Below are calculated maximum atomic spin moment and distance to the site's neighbours for 10 point defects in crystals that contain nickel. Method: PBEsol, program: VASP 6.6.1.

```
crystal,crystal structure,defect,max. spin moment of an atom (μB),mean distance to neighbours (Å)
LaNi5,P6/mmm,10% Zn,0.17,2.439
NiO,R-3m,"Pb-doped, cell of 28 atoms",1.29,2.385
NiF2,P4_2/mnm,"Au-doped, cell of 24 atoms",1.69,2.207
FeCo4Ni3,P3m1,25% Ga,1.96,2.512
Fe3Co4Ni5,Pm,10% Au,2.71,2.550
Fe2Co3Ni3,P4mm,12.5% Ru,2.77,2.487
FeCoNiPt,Pmmm,12.5% Al,2.84,2.605
Al3NiPtRh,P4mm,16.7% Fe,2.88,2.692
MnNi3,Cu3Au type,16.7% Al,3.26,2.519
MnNiSb,half-Heusler,"Pb-doped, cell of 24 atoms",3.60,2.585
```

The largest distance to the site's neighbours belongs to Al3NiPtRh with 16.7% Fe (2.692 Å), the smallest to Au-doped NiF2 (2.207 Å). There is a rough trend. A larger distance to the site's neighbours usually comes with a larger maximum atomic spin moment. Compare LaNi5 with 10% Zn and Au-doped NiF2: LaNi5 with 10% Zn has a distance to the site's neighbours of 2.439 Å and Au-doped NiF2 one of 2.207 Å, so LaNi5 with 10% Zn has the larger distance to the site's neighbours. Its maximum atomic spin moment is smaller, though: 0.17 μB for LaNi5 with 10% Zn, 1.69 μB for Au-doped NiF2.